**Calculated lattice parameter c, density and volume per atom: crystals of the NiAs type**

The table below lists the lattice parameter c, density and volume per atom of 10 crystals of the NiAs type, calculated with AM05 in SIESTA 5.4.2. You do not need a calculation for the mean atomic mass: it is determined by the formula alone.

```
crystal  c (Å)  density (g/cm³)  volume per atom (Å³)  mean atomic mass (u)
AlN       4.87              4.0                 8.523                    20
CoP       4.81              6.5                11.567                    45
InN       5.68              8.1                13.161                    64
NiBi      5.14             11.6                19.093                   134
PtSb      5.45             12.6                20.881                   158
MnBi      5.64             10.0                21.863                   132
MnTe      6.23              6.9                21.867                    91
NbTe      5.29              7.9                23.108                   110
AlSb      6.31              5.3                23.206                    74
InSn      6.44              6.8                28.706                   117
```

Of all crystals in the table, InSn has the largest lattice parameter c (6.44 Å), and CoP has the smallest lattice parameter c (4.81 Å). In most cases, the crystals whose lattice parameter c is larger are also those whose volume per atom is larger. One exception is InN, whose lattice parameter c of 5.68 Å is larger than the 5.29 Å of NbTe, whilst its volume per atom, 13.161 Å³, is smaller than 23.108 Å³. Compare InN and MnBi. Their lattice parameter c is almost equal, at 5.68 Å and 5.64 Å, while the volume per atom is 13.161 Å³ for InN and 21.863 Å³ for MnBi.